The table below lists the density of states near the Fermi level and work function of 9 films with (11-20) faces. All values were calculated with PBEsol in VASP 6.6.1.

```
crystal           crystal structure                     film  DOS within 0.2 eV of the Fermi level (states/eV per atom)  work function (eV)
MgZnCuP2(11-20)                   –   8 Å, Cu at the surface                                                      0.404                4.90
Ni2SbAs(11-20)                P-6m2                    9.4 Å                                                      0.618                4.76
Mg2Hf3B10(11-20)                  –   8 Å, Mg at the surface                                                      0.239                4.51
Si5Pb(11-20)                   P3m1                    4.0 Å                                                      0.541                4.47
AlNi(11-20)                    P3m1                    5.4 Å                                                      0.847                4.39
WMoN2(11-20)                   P3m1                    7.3 Å                                                      0.460                4.25
TaSiC2(11-20)                     –  10 Å, Ta at the surface                                                      0.247                4.08
HfNbCN(11-20)                   R3m                    6.3 Å                                                      0.428                3.67
ZrVWC2(11-20)                   R3m                    7.7 Å                                                      0.648                3.56
```

MgZnCuP2(11-20) has the largest work function in the table (4.90 eV), while the smallest work function belongs to ZrVWC2(11-20) (3.56 eV). No clear tendency links the work function to the density of states near the Fermi level in these results. A mean work function of 3.77 eV is found for the 3 crystals that contain carbon, while the other crystals have a mean of 4.55 eV. Mg2Hf3B10(11-20) and Si5Pb(11-20) are almost equal in work function, at 4.51 eV and 4.47 eV, yet they differ clearly in density of states near the Fermi level, which is 0.239 states/eV per atom for Mg2Hf3B10(11-20) and 0.541 states/eV per atom for Si5Pb(11-20).